Listed below are 7 crystals of the CdI2 type, each with its shear modulus, lattice parameter c, Poisson's ratio and mean nearest-neighbour distance as calculated with rev-vdW-DF2 in CP2K 2026.2.

```
crystal  shear modulus (GPa)  c (Å)  Poisson's ratio  mean nearest-neighbour distance (Å)
SnS2                   22.69  5.735             0.25                                 2.63
ZrSe2                  23.35  6.184             0.21                                 2.71
WSe2                   26.45  6.612             0.26                                 2.57
TaSe2                  28.83  6.320             0.22                                 2.61
TiS2                   31.32  5.668             0.22                                 2.42
NbS2                   35.44  5.883             0.21                                 2.49
ZrO2                   37.91  4.635             0.18                                 2.13
```

At the top of the range in mean nearest-neighbour distance stands ZrSe2 with 2.71 Å, while ZrO2, with 2.13 Å, sits at the bottom. Broadly, the shear modulus and the mean nearest-neighbour distance move in opposite directions, with some exceptions. One exception is ZrSe2: its shear modulus is higher than that of SnS2 (23.35 GPa against 22.69 GPa), yet its mean nearest-neighbour distance, 2.71 Å, is larger than that of SnS2, 2.63 Å.